Crystals of space group Cc that contain oxygen: band gap on the k-point mesh and maximum atomic spin moment

These are calculated values, not measured ones: band gap on the k-point mesh and maximum atomic spin moment for 9 crystals of space group Cc that contain oxygen, computed with r2SCAN using VASP. The crystal structures were relaxed with PBE+U beforehand, and these calculations use those geometries. Gaps under 0.1 eV are given as zero. The mean atomic mass is given by the composition, so it does not come out of the calculations.

| crystal | gap on the k-point mesh (eV) | max. spin moment of an atom (μB) | mean atomic mass (u) |
|---|---|---|---|
| Ca2VFeO5 | 0.6 | 3.9 | 29.66 |
| Mn3SnPbO9 | 0.0 | 3.6 | 45.34 |
| CoAg4O3 | 0.0 | 2.6 | 67.30 |
| Ca2CrOF6 | 0.5 | 2.2 | 26.21 |
| Ba2CrOF6 | 0.3 | 2.2 | 45.66 |
| Sr2CrOF6 | 0.4 | 2.2 | 35.72 |
| SrCrSi3O9 | 0.4 | 2.1 | 26.28 |
| CrCd2P2O9 | 0.7 | 2.1 | 34.48 |
| Li4VO4F | 4.1 | 0.0 | 16.17 |

There is a tendency for the mean atomic mass to be lower where the band gap on the k-point mesh is larger. CrCd2P2O9 has a larger band gap on the k-point mesh than Ca2CrOF6 (0.7 eV vs. 0.5 eV), yet the mean atomic mass of CrCd2P2O9 is higher: 34.48 u vs. 26.21 u. The series Ca2CrOF6 0.5 eV, Sr2CrOF6 0.4 eV, Ba2CrOF6 0.3 eV changes one element down a group, and the band gap on the k-point mesh decreases at every step.